Calculated minimum direct gap and effective hole mass for crystals that contain sulfur

We calculated the minimum direct gap and effective hole mass of 8 crystals that contain sulfur with TASK, using GPAW 26.7.0, and the results are collected in the table. For the structures themselves we relied on a previous relaxation with rev-vdW-DF2. The column for mean atomic mass is determined by the formula alone, not by the calculations.

<table>
<tr><th>crystal</th><th>structure</th><th>minimum direct gap (eV)</th><th>hole mass (mₑ)</th><th>mean atomic mass (u)</th></tr>
<tr><td>Sn2SbS2Br3</td><td>Cmc2_1</td><td>1.734</td><td>1.5</td><td>82.88</td></tr>
<tr><td>MgSnS2</td><td>P4mm</td><td>1.979</td><td>0.8</td><td>51.78</td></tr>
<tr><td>Ge2SeS</td><td>P2_1/m</td><td>1.656</td><td>0.6</td><td>64.07</td></tr>
<tr><td>InGe2BiS5</td><td>P3m1</td><td>1.253</td><td>0.4</td><td>69.93</td></tr>
<tr><td>Ge4TeSe2S</td><td>Pm</td><td>1.203</td><td>0.3</td><td>76.02</td></tr>
<tr><td>Ge2SeS</td><td>Pmn2_1</td><td>1.645</td><td>0.3</td><td>64.07</td></tr>
<tr><td>Sn2SeS</td><td>P2_1/m</td><td>1.638</td><td>0.3</td><td>87.11</td></tr>
<tr><td>Pb4TeSeS2</td><td>Pmm2</td><td>1.024</td><td>0.2</td><td>137.44</td></tr>
</table>

As a rule, though not a strict one, the crystals with a larger effective hole mass are also those with a larger minimum direct gap. The tendency does not always hold. For InGe2BiS5 the effective hole mass is 0.4 mₑ, for Ge2SeS (Pmn2_1) it is 0.3 mₑ. The minimum direct gap of InGe2BiS5 is 1.253 eV, which is smaller than the 1.645 eV of Ge2SeS (Pmn2_1).